Films with (11-20) faces, calculated ionisation energy and electron affinity

Below are calculated values of the ionisation energy and electron affinity for 6 films with (11-20) faces. The method throughout was PBEsol, run in Quantum ESPRESSO 7.5. The crystal structures had been relaxed beforehand with LDA.

| crystal | crystal structure | film | ionisation energy (eV) | electron affinity (eV) |
|---|---|---|---|---|
| CaZrO3(11-20) | P3m1 | 5.3 Å | 5.106 | 1.6 |
| Hg2TeSe(11-20) | P3m1 | 8.9 Å | 5.161 | 4.4 |
| GaAlN2(11-20) | P3m1 | 9.4 Å | 5.800 | 3.4 |
| SnC(11-20) | wurtzite | 7.1 Å, H-capped | 4.752 | 2.1 |
| B2PN(11-20) | R3m | 8.6 Å | 4.776 | 4.7 |
| Pb2SeS(11-20) | R3m | 8.4 Å | 4.609 | 3.5 |

Ionisation energy and electron affinity do not appear to be connected in any clear way across these crystals. SnC(11-20) and B2PN(11-20) have almost the same ionisation energy (4.752 eV and 4.776 eV), yet their values of electron affinity differ clearly: 2.1 eV against 4.7 eV. For electron affinity, the extremes are B2PN(11-20) at 4.7 eV and CaZrO3(11-20) at 1.6 eV, the former being the largest and the latter the smallest in the set.